### Band gap and formation energy across crystals that contain oxygen

The table below collects the band gap and formation energy for 7 crystals that contain oxygen, computed with PBE in Quantum ESPRESSO. Unlike the other columns, the mean atomic mass follows from the formula alone.

| crystal | band gap (eV) | mean atomic mass (u) | formation energy (eV/atom) |
|---|---|---|---|
| TaWO4 (Cmmm) | 0.0 | 71 | -2.16 |
| Ba3WO6 (Fm-3m) | 2.7 | 69 | -2.57 |
| WMoO4 (Pc) | 0.0 | 57 | -1.61 |
| TiGe2SnO6 (R3m) | 1.5 | 41 | -1.72 |
| AlGaO3 (cubic perovskite) | 0.0 | 29 | -1.52 |
| LiTi2GaO6 (P4/mmm) | 0.0 | 27 | -2.07 |
| MgTi2O5 (Cmcm) | 2.8 | 25 | -3.01 |

Nothing in the table has a formation energy above that of AlGaO3, -1.52 eV/atom, or below that of MgTi2O5, -3.01 eV/atom. As a rough rule in this table, a larger band gap goes along with a lower formation energy, with some exceptions. Not every pair fits. With 1.5 eV, TiGe2SnO6 has a larger band gap than TaWO4 (0.0 eV), and still its formation energy of -1.72 eV/atom is higher than that of TaWO4, -2.16 eV/atom.